Calculated elastic constant C44 and formation energy of crystals of two elements

This table collects calculated elastic constant C44 and formation energy for 16 crystals of two elements, obtained with SevenNet-0 in SevenNet.

| crystal | C44 (GPa) | formation energy (eV/atom) |
|---|---|---|
| Y2O3 (P-3m1) | 65 | -3.52 |
| Ba4Sb3 (I-43d) | 8 | -1.13 |
| MgTe (zinc blende) | 16 | -0.90 |
| BeSe (wurtzite) | 34 | -0.81 |
| Mg3Sb2 (P-3m1) | 18 | -0.33 |
| KSn2 (cubic Laves) | 14 | -0.22 |
| WN (WC type) | 52 | -0.21 |
| MnAl3 (Cu3Au type) | 34 | -0.20 |
| Zr3Tl (Pm-3n) | 6 | -0.07 |
| Ta6Nb (R-3) | 17 | -0.01 |
| MnZn3 (Cu3Au type) | 24 | 0.00 |
| Zr3Hf (P-6m2) | 13 | 0.00 |
| Si9Sn (I-4) | 45 | 0.03 |
| NbNi (WC type) | 47 | 0.07 |
| CuIr (P-3m1) | 43 | 0.08 |
| Ge3As4 (Fd-3m) | 12 | 0.09 |

The formation energy ranges from -3.52 eV/atom for Y2O3 to 0.09 eV/atom for Ge3As4. No clear tendency links the formation energy of these crystals to their elastic constant C44.